The table below lists the volume per atom and density of 9 crystals of space group C2 that contain oxygen, as they were calculated with PET-OMat-S in UPET 0.3.1. The column with the mean atomic mass did not come from the calculations but from the formulas.

```
crystal,volume per atom (Å³),mean atomic mass (u),density (g/cm³)
Hf2SnO6,23.8,63.5,4.426
ZrSiGe2O8,17.9,32.7,3.029
Si6GeSnO16,16.0,25.7,2.669
SiSn2CO8,14.2,33.8,3.951
V2MnCdO7,14.2,34.7,4.065
Si2GeO6,13.6,25.0,3.039
HfCdSi2O7,12.6,41.7,5.517
LiFeAs2O7,12.2,29.5,4.030
LiGaAs2O7,11.9,30.8,4.309
```

The values of the density spanned the range between Si6GeSnO16, with 2.669 g/cm³, and HfCdSi2O7, with 5.517 g/cm³. Where the density was higher, the mean atomic mass was mostly higher too. One exception was LiFeAs2O7: its density was higher than that of ZrSiGe2O8 (4.030 g/cm³ against 3.029 g/cm³), yet its mean atomic mass, 29.5 u, was lower than the 32.7 u of ZrSiGe2O8. Although the atoms of ZrSiGe2O8 were heavier on average than those of LiFeAs2O7, ZrSiGe2O8 had the lower density. This was because each atom occupied more space, 17.9 Å³ compared with 12.2 Å³, and density is mean atomic mass over volume per atom. A further exception was LiGaAs2O7. Its density (4.309 g/cm³) was higher than that of SiSn2CO8 (3.951 g/cm³), yet its mean atomic mass (30.8 u) was lower than the 33.8 u found for SiSn2CO8. The heavier atoms of SiSn2CO8 did not make it the denser crystal. Its volume per atom was 14.2 Å³, while that of LiGaAs2O7 was 11.9 Å³, and this difference in volume more than made up for the difference in mass.